The electron affinity, ionisation energy and band gap of films with (110) faces

This table contains 10 films with (110) faces together with their electron affinity, ionisation energy and band gap. None of the values were taken from elsewhere, since I calculated all of them with PBE in VASP. The crystal structures used here had already been relaxed with PBEsol.

\begin{tabular}{lrrrrr}
\hline
crystal & crystal structure & film & electron affinity (eV) & ionisation energy (eV) & band gap (eV) \\
\hline
HgTe(110) & zinc blende & 6.9 Å & 4.07 & 4.836 & 0.762 \\
MgV2O6(110) & C2/m & 9.8 Å & 4.93 & 7.412 & 2.486 \\
CuBS2(110) & I-42d & 5.3 Å & 4.48 & 5.594 & 1.119 \\
CdTe(110) & zinc blende & 9.2 Å & 3.74 & 5.243 & 1.501 \\
HfTiO4(110) & C2/m & 10.9 Å & 3.97 & 7.241 & 3.274 \\
SiC(110) & zinc blende & 6.2 Å, H-capped & 2.72 & 5.167 & 2.445 \\
TiO2(110) & I4\_1/amd & 6.7 Å & 4.33 & 6.502 & 2.173 \\
CsCl(110) & rock salt & 9.7 Å & 1.20 & 5.520 & 4.317 \\
CuCl(110) & zinc blende & 9.4 Å & 4.07 & 5.233 & 1.158 \\
Ge2Sb2Te5(110) & P-1 & 10.1 Å & 4.38 & 4.633 & 0.249 \\
\hline
\end{tabular}

Crystals with a higher ionisation energy mostly have a larger band gap as well, though this is a tendency and not a strict rule. An example that breaks the pattern is CuBS2(110) compared with SiC(110). Its ionisation energy (5.594 eV) is higher than that of SiC(110) (5.167 eV), and still its band gap (1.119 eV) is smaller than the 2.445 eV of SiC(110). A further exception in my data is MgV2O6(110) compared with CsCl(110). Although the ionisation energy of MgV2O6(110) is higher (7.412 eV, against 5.520 eV for CsCl(110)), its band gap is smaller, at 2.486 eV compared with 4.317 eV.